Surface energy, mean nearest-neighbour distance and density of states near the Fermi level in a set of films that contain silicon

The values in the following table are surface energy, mean nearest-neighbour distance and density of states near the Fermi level for 9 films that contain silicon, all computed with PBEsol in GPAW.

```json
[
  {"crystal": "ScSi(100)", "crystal structure": "Cmcm", "film": "7.9 Å", "surface energy (J/m²)": 2.06, "mean nearest-neighbour distance (Å)": 2.56, "DOS within 0.2 eV of the Fermi level (states/eV per atom)": 1.0},
  {"crystal": "Ru2SiGe(110)", "crystal structure": "P4/mmm", "film": "4.2 Å", "surface energy (J/m²)": 1.88, "mean nearest-neighbour distance (Å)": 2.48, "DOS within 0.2 eV of the Fermi level (states/eV per atom)": 0.9},
  {"crystal": "Re2Si(110)", "crystal structure": "I4/mmm", "film": "10.3 Å", "surface energy (J/m²)": 2.86, "mean nearest-neighbour distance (Å)": 2.51, "DOS within 0.2 eV of the Fermi level (states/eV per atom)": 0.6},
  {"crystal": "TiTa2Si6(001)", "crystal structure": "C222", "film": "13.1 Å", "surface energy (J/m²)": 2.63, "mean nearest-neighbour distance (Å)": 2.56, "DOS within 0.2 eV of the Fermi level (states/eV per atom)": 0.6},
  {"crystal": "HfSi(100)", "crystal structure": "Pnma", "film": "17.1 Å", "surface energy (J/m²)": 2.71, "mean nearest-neighbour distance (Å)": 2.56, "DOS within 0.2 eV of the Fermi level (states/eV per atom)": 0.5},
  {"crystal": "CoNiSi2(001)", "crystal structure": "P2_1", "film": "13.3 Å", "surface energy (J/m²)": 1.49, "mean nearest-neighbour distance (Å)": 2.30, "DOS within 0.2 eV of the Fermi level (states/eV per atom)": 0.5},
  {"crystal": "W3Mo2Si10(100)", "crystal structure": "C2/m", "film": "8.3 Å", "surface energy (J/m²)": 2.67, "mean nearest-neighbour distance (Å)": 2.55, "DOS within 0.2 eV of the Fermi level (states/eV per atom)": 0.5},
  {"crystal": "SiGe2C(100)", "crystal structure": "Pmn2_1", "film": "7.7 Å", "surface energy (J/m²)": 1.41, "mean nearest-neighbour distance (Å)": 2.06, "DOS within 0.2 eV of the Fermi level (states/eV per atom)": 0.3},
  {"crystal": "Si2GeC(100)", "crystal structure": "P-4m2", "film": "12.2 Å", "surface energy (J/m²)": 0.62, "mean nearest-neighbour distance (Å)": 2.06, "DOS within 0.2 eV of the Fermi level (states/eV per atom)": 0.1}
]
```

On the whole, the surface energy rises with the mean nearest-neighbour distance: where the mean nearest-neighbour distance is larger, the surface energy is mostly higher too. ScSi(100) and Re2Si(110) go against this tendency. ScSi(100) has the larger mean nearest-neighbour distance (2.56 Å against 2.51 Å), yet its surface energy is lower (2.06 J/m² against 2.86 J/m²).